Here we give the formation energy and band gap for 11 crystals that contain strontium. These are calculated values, obtained with rev-vdW-DF2 in Quantum ESPRESSO. Mean atomic masses were not computed in this study but derived from the formulas.

```
crystal              formation energy (eV/atom)  band gap (eV)  mean atomic mass (u)
SrPbH4 (P4/nmm)                          -0.159            0.8                  49.8
SrSiS2F2 (Pmn2_1)                        -2.104            2.3                  36.3
SrLaC12 (P4/mmm)                          1.453            0.0                  26.5
Sr3SnI8 (P3m1)                           -1.742            1.9                 116.4
SrBeF4 (Pmmn)                            -3.750            7.2                  28.8
Sr2Zr2Te3Se3 (Amm2)                      -1.311            0.0                  97.7
SrSnBr4 (P4/nmm)                         -1.582            2.4                  87.7
SrSnS3 (R3m)                             -0.935            0.3                  60.5
SrPbAsI (R3m)                            -1.118            1.4                 124.2
SrGeS2 (Pmc2_1)                          -1.378            0.9                  56.1
Sr2Bi2Se5 (P-3m1)                        -1.143            0.6                 109.8
```

Crystals with a larger band gap tend to have a lower formation energy, though not without exceptions. The trend has exceptions. SrPbH4 has a larger band gap than Sr2Zr2Te3Se3 (0.8 eV against 0.0 eV), yet its formation energy, -0.159 eV/atom, is higher than that of Sr2Zr2Te3Se3, -1.311 eV/atom. SrBeF4 and SrLaC12 mark the lower and upper limits of the formation energy, with -3.750 eV/atom and 1.453 eV/atom respectively.